The table lists the Fermi velocities of 6 crystals of space group Pmm2, calculated with LDA in VASP. A separate method, PBE, was used to relax the structures first. The mean atomic mass is not a calculated result. It follows from the formula.

```
crystal  mean atomic mass (u)  mean Fermi velocity (×10⁵ m/s)
TiHClO                     25                            1.70
ZrHClO                     36                            2.21
TiWCN                      64                            2.50
HfHClO                     58                            2.56
Zr2SiC                     56                            2.58
Ta2SiC                    100                            3.13
```

- Where the mean atomic mass is higher, the Fermi velocity tends to be higher as well.
- Compare TiWCN and Zr2SiC: TiWCN has the higher mean atomic mass (64 u, 56 u), but the lower Fermi velocity (2.50 ×10⁵ m/s, 2.58 ×10⁵ m/s).
- Averaged over the 3 crystals that contain chlorine, the Fermi velocity is 2.16 ×10⁵ m/s, against 2.74 ×10⁵ m/s for the others.
- Of these, Ta2SiC has the highest Fermi velocity (3.13 ×10⁵ m/s) and TiHClO the lowest Fermi velocity (1.70 ×10⁵ m/s).